Poisson's ratio, longitudinal speed of sound, bulk modulus and transverse speed of sound across a set of crystals with the rock-salt structure

The table gives calculated values of the Poisson's ratio, longitudinal speed of sound, bulk modulus and transverse speed of sound for 12 crystals with the rock-salt structure. The calculations were done in VASP 6.6.1 with rSCAN.

```
crystal,Poisson's ratio,longitudinal speed of sound (km/s),bulk modulus (GPa),transverse speed of sound (km/s)
VN,0.2809,9.60,343,5.30
TiN,0.2352,10.33,312,6.08
HfN,0.2543,6.12,294,3.52
ZrN,0.2476,8.13,266,4.71
MgO,0.1810,9.93,173,6.20
CdO,0.3398,5.22,150,2.57
ZrAs,0.2695,5.65,126,3.18
CaO,0.2190,8.22,119,4.93
BaO,0.2897,4.59,77,2.50
PbS,0.2680,3.73,60,2.10
BaS,0.2509,4.35,44,2.51
BaTe,0.2510,3.31,30,1.91
```

VN has the highest bulk modulus in the table (343 GPa), while the lowest bulk modulus belongs to BaTe (30 GPa). When the crystals are compared, those with a higher bulk modulus usually also show a higher longitudinal speed of sound, though there may be exceptions. HfN departs from this tendency: its bulk modulus is higher than that of MgO (294 GPa against 173 GPa), yet its longitudinal speed of sound is lower (6.12 km/s against 9.93 km/s). Likewise, CdO does not follow the pattern when it is compared with CaO. With 150 GPa for CdO and 119 GPa for CaO, CdO has the higher bulk modulus, but its longitudinal speed of sound is lower (5.22 km/s against 8.22 km/s). For the crystals that contain nitrogen, 4 in total, the mean bulk modulus is 304 GPa. For the rest it is 97 GPa. The series TiN 312 GPa, ZrN 266 GPa, HfN 294 GPa changes only one element, which moves down a group of the periodic table. The bulk modulus does not change in a single direction along it.